Below are the mean nearest-neighbour distance, estimated Vickers hardness and Poisson's ratio of 16 crystals of space group Cm that contain phosphorus. All values come from calculations with PET-OMat-S in UPET.

```
crystal       mean nearest-neighbour distance (Å)  estimated Vickers hardness (GPa)  Poisson's ratio
Al4GaAsP4                                   2.392                                 7           0.2554
Ga8SbP7                                     2.394                                 7           0.2391
AlGa3In2P6                                  2.409                                 6           0.2575
Al3As2P                                     2.425                                 6           0.2575
AlIn4BAs5P                                  2.428                                 5           0.2761
Al2Ga3As4P                                  2.445                                 6           0.2425
Ga3SbAsP                                    2.462                                 6           0.2307
Ga3In2As3P2                                 2.466                                 5           0.2523
Al2Ga3InAs5P                                2.467                                 6           0.2493
AlGa4InAs5P                                 2.468                                 6           0.2470
Al4In2As5P                                  2.470                                 5           0.2642
AlGa3Sb2P2                                  2.473                                 5           0.2390
Al6Sb3AsP2                                  2.483                                 5           0.2689
Ga5InSb3P3                                  2.486                                 5           0.2459
In6As5P                                     2.641                                 4           0.2682
In3SbAsP                                    2.656                                 4           0.2764
```

- The mean nearest-neighbour distance ranges from 2.392 Å for Al4GaAsP4 to 2.656 Å for In3SbAsP.
- There is a general trend in the table. When the estimated Vickers hardness is higher, the mean nearest-neighbour distance is in most cases smaller.
- Not every pair follows the tendency. AlGa4InAs5P has the higher estimated Vickers hardness (6 GPa, compared with 5 GPa for AlIn4BAs5P), yet its mean nearest-neighbour distance is larger (2.468 Å, compared with 2.428 Å).

The calculations say nothing about whether all of these crystals can be made. Some of them have so far only been described on paper.